The table lists the density of states near the Fermi level and net spin moment per atom of 6 films with (110) faces, calculated with PW91 in FLEUR. Prior to these calculations, all structures were relaxed with PBEsol.

\begin{tabular}{lrrrr}
\hline
crystal & crystal structure & film & DOS within 0.2 eV of the Fermi level (states/eV per atom) & net moment per atom (μB) \\
\hline
ZrCrN2(110) & P4/mmm & 8.8 Å & 0.329 & 0.731 \\
Fe2PdPt(110) & Pmmm & 8.7 Å & 0.895 & 1.671 \\
FeNi(110) & P4/mmm & 7.0 Å & 1.044 & 1.679 \\
Fe2CoNi(110) & P4/mmm & 8.1 Å & 0.785 & 1.985 \\
FeRh(110) & CsCl type & 4.2 Å & 0.836 & 2.139 \\
FeCo(110) & CsCl type & 11.9 Å & 0.665 & 2.228 \\
\hline
\end{tabular}

In this table, the net spin moment per atom does not follow the density of states near the Fermi level in any clear way. Among the listed crystals, the net spin moment per atom of FeCo(110) is largest and that of ZrCrN2(110) is smallest, with 2.228 μB and 0.731 μB respectively.